**Computed Poisson's ratio, Young's modulus and heat capacity at 300 K of crystals of space group P-3m1**

We calculated the Poisson's ratio, Young's modulus and heat capacity at 300 K of 13 crystals of space group P-3m1 with PBEsol in VASP. The table gives the values. The mean atomic mass was taken from the chemical formula and was not calculated.

```
crystal   Poisson's ratio  Young's modulus (GPa)  isobaric heat capacity at 300 K (J/(K·mol of atoms))  mean atomic mass (u)
BaCd2Sb2           0.3302                     42                                                 24.87                 121.1
LiMg2Ag3           0.3290                     67                                                 24.40                  63.2
CdPb2Te3           0.3232                     51                                                 25.60                 151.6
Sc2AlNi3           0.3229                    142                                                 24.09                  48.8
MgPb2Se3           0.2848                     74                                                 25.08                 112.6
CsRb2Cl3           0.2684                     27                                                 27.15                  68.4
BaCd2As2           0.2657                     72                                                 24.71                 102.4
TaNbC2             0.2650                    427                                                 19.78                  74.5
Si3Sn              0.2619                    105                                                 21.38                  50.7
CaCd2As2           0.2611                     80                                                 24.57                  82.9
SnPb2Se3           0.2597                     78                                                 25.49                 128.3
BaCd2P2            0.2509                     87                                                 24.02                  84.8
ZrHf2C3            0.2052                    439                                                 18.93                  80.7
```

In this set, the heat capacity at 300 K was highest for CsRb2Cl3, with 27.15 J/(K·mol of atoms), and lowest for ZrHf2C3, with 18.93 J/(K·mol of atoms). Across the table, the Young's modulus was generally lower for crystals whose heat capacity at 300 K was higher. SnPb2Se3 did not follow this tendency. Its heat capacity at 300 K was higher than that of LiMg2Ag3 (25.49 J/(K·mol of atoms) against 24.40 J/(K·mol of atoms)), yet its Young's modulus was higher, at 78 GPa against 67 GPa. Along the series BaCd2P2 24.02 J/(K·mol of atoms), BaCd2As2 24.71 J/(K·mol of atoms), BaCd2Sb2 24.87 J/(K·mol of atoms), in which one element moved down its group while the rest stayed the same, every step raised the heat capacity at 300 K.